### Mean nearest-neighbour distance and formation energy of crystals of space group P3_221

Listed here are 10 crystals of space group P3_221 together with their mean nearest-neighbour distance and formation energy, each obtained from a SevenNet-l3i5 calculation in SevenNet.

```json
[
  {"crystal": "AlNO4", "mean nearest-neighbour distance (Å)": 1.445, "formation energy (eV/atom)": -1.00},
  {"crystal": "GaNO4", "mean nearest-neighbour distance (Å)": 1.462, "formation energy (eV/atom)": -0.53},
  {"crystal": "InNO4", "mean nearest-neighbour distance (Å)": 1.513, "formation energy (eV/atom)": -0.47},
  {"crystal": "SiO2", "mean nearest-neighbour distance (Å)": 1.625, "formation energy (eV/atom)": -2.79},
  {"crystal": "AlAsO4", "mean nearest-neighbour distance (Å)": 1.715, "formation energy (eV/atom)": -1.98},
  {"crystal": "GeO2", "mean nearest-neighbour distance (Å)": 1.763, "formation energy (eV/atom)": -1.61},
  {"crystal": "AlBiO4", "mean nearest-neighbour distance (Å)": 1.820, "formation energy (eV/atom)": -1.47},
  {"crystal": "TiO2", "mean nearest-neighbour distance (Å)": 1.823, "formation energy (eV/atom)": -3.01},
  {"crystal": "SnO2", "mean nearest-neighbour distance (Å)": 1.969, "formation energy (eV/atom)": -1.32},
  {"crystal": "CdTe", "mean nearest-neighbour distance (Å)": 2.898, "formation energy (eV/atom)": -0.37}
]
```

Of the crystals in the table, CdTe has the largest mean nearest-neighbour distance, at 2.898 Å, and AlNO4 has the smallest, at 1.445 Å. Whatever the formation energy, the mean nearest-neighbour distance varies without any evident dependence on it in this set. In the sequence AlNO4 1.445 Å, GaNO4 1.462 Å, InNO4 1.513 Å, only one element changes, descending its group, and the mean nearest-neighbour distance goes up each time.